## Calculated maximum shift of a host atom and outward shift of the neighbours for point defects in crystals that contain arsenic

The table holds the maximum shift of a host atom and outward shift of the neighbours of 8 point defects in crystals that contain arsenic. All values are my own calculations with r2SCAN, run in the unnamed code.

```
crystal,crystal structure,defect,max. shift of a host atom (Å),mean outward shift of neighbours (Å)
In7Sb2As5,Immm,"In vacancy (site 2 of 4), cell of 27 atoms",0.257,0.14
CdGeAs2,I-42d,"As-on-Ge antisite, cell of 32 atoms",0.069,0.07
Cu3AsS4,P-43m,"As-on-S antisite, cell of 32 atoms",0.114,0.07
Al4Ga3AsP6,R3m,"Al-on-Ga antisite (next to 1 As and 3 P), cell of 42 atoms",0.004,0.00
NiRhAs,P4/nmm,"Rh vacancy, cell of 23 atoms",0.135,-0.01
Ga5As4P,Imm2,"Ga vacancy (next to 2 As and 2 P), cell of 29 atoms",0.277,-0.18
In5As4N,R3m,"As vacancy (site 3 of 4), cell of 29 atoms",0.397,-0.19
AlGa7As8,Pm,"As vacancy (site 6 of 6), cell of 31 atoms",0.728,-0.20
```

- The largest outward shift of the neighbours here belongs to the In vacancy in In7Sb2As5, at 0.14 Å. At the other end is the As vacancy in AlGa7As8, with −0.20 Å.
- Where the outward shift of the neighbours is larger, the maximum shift of a host atom tends to be smaller, with some exceptions.
- An exception I find is the In vacancy in In7Sb2As5, whose outward shift of the neighbours (0.14 Å) is larger than that of the Al-on-Ga antisite in Al4Ga3AsP6 (0.00 Å) while its maximum shift of a host atom (0.257 Å) is larger than that of the Al-on-Ga antisite in Al4Ga3AsP6 (0.004 Å).
- The 3 crystals that contain gallium have a mean outward shift of the neighbours of −0.13 Å, the others one of 0.02 Å.